Calculations with r2SCAN in the unnamed plane-wave code gave mean nearest-neighbour distance and density for 15 crystals of two elements. The table collects the results. No calculation enters the mean atomic mass. It is fixed by the composition.

| crystal | structure | mean nearest-neighbour distance (Å) | density (g/cm³) | mean atomic mass (u) |
|---|---|---|---|---|
| CaGe2 | R-3m | 2.73 | 4.3 | 61.78 |
| IrRu3 | Cu3Au type | 2.69 | 15.0 | 123.86 |
| RhMo | P4/mmm | 2.73 | 11.4 | 99.43 |
| MgTi | R-3m | 2.92 | 3.1 | 36.09 |
| MnO | wurtzite | 2.06 | 4.4 | 35.47 |
| Pd2B | I4/mcm | 2.33 | 10.6 | 74.55 |
| Ti2Mo5 | C2/m | 2.70 | 8.7 | 82.21 |
| In3Ir2 | P-3m1 | 2.73 | 12.5 | 145.78 |
| WMo | P2_1/m | 2.73 | 14.7 | 139.90 |
| BaSn2 | Pnma | 3.17 | 5.6 | 124.92 |
| Sn3Sb | Pmmm | 3.06 | 6.9 | 119.47 |
| Si11C | R3 | 2.16 | 2.5 | 26.75 |
| ZrAs | rock salt | 2.73 | 6.8 | 83.07 |
| Ti3Al | Cu3Au type | 2.86 | 4.3 | 42.65 |
| MgH2 | rutile | 1.93 | 1.5 | 8.77 |

The density ranges from 1.5 g/cm³ for MgH2 to 15.0 g/cm³ for IrRu3. A higher density mostly goes with a higher mean atomic mass. This is a tendency, not a strict rule. The tendency fails for Pd2B and BaSn2. The density is 10.6 g/cm³ for Pd2B and 5.6 g/cm³ for BaSn2. The mean atomic mass is 74.55 u for Pd2B and 124.92 u for BaSn2, so that of Pd2B is lower. BaSn2 has heavier atoms than Pd2B. Its density is nevertheless lower. The extra room per atom accounts for this, with 37.29 Å³ for BaSn2 and 11.73 Å³ for Pd2B. Mass per atom divided by volume per atom gives the density. In the table, 3 crystals contain molybdenum. Their mean density is 11.6 g/cm³, against 6.5 g/cm³ for the rest.